We ran MACE-MPA-0 calculations in MACE for 11 point defects in crystals that contain oxygen, and the table shows the resulting change in volume per atom and distance to the site's neighbours.

```
crystal   crystal structure                      defect  change in volume (%)  mean distance to neighbours (Å)
SiO2                 P3_121  Ga-doped, cell of 27 atoms                   5.4                             1.83
Ta2O5                  C2/c                      25% Ir                  -1.4                             1.98
MgZnO2                 R-3m  Al-doped, cell of 32 atoms                   0.0                             1.99
La4Y2O9                P3m1  Hf-doped, cell of 45 atoms                   0.5                             2.03
In2Ge2O7              Fd-3m  Sn-doped, cell of 44 atoms                   0.2                             2.09
TaInO4                 P2/c                     12.5% H                   1.6                             2.12
Mg3ZnO4                C2/m  Cu-doped, cell of 32 atoms                   0.0                             2.16
MgZn3O4                  Cm  Sn-doped, cell of 32 atoms                   3.0                             2.24
TiAl2O5                Cmcm  Cd-doped, cell of 48 atoms                   4.8                             2.27
ZrHfO4                P-4m2   Y-doped, cell of 24 atoms                   3.4                             2.30
Ba2I2O                 Ibam                      25% Se                  -3.7                             3.75
```

The distance to the site's neighbours spans from 1.83 Å for Ga-doped SiO2 up to 3.75 Å for Ba2I2O with 25% Se. The distance to the site's neighbours does not follow the change in volume per atom in any obvious pattern within this set.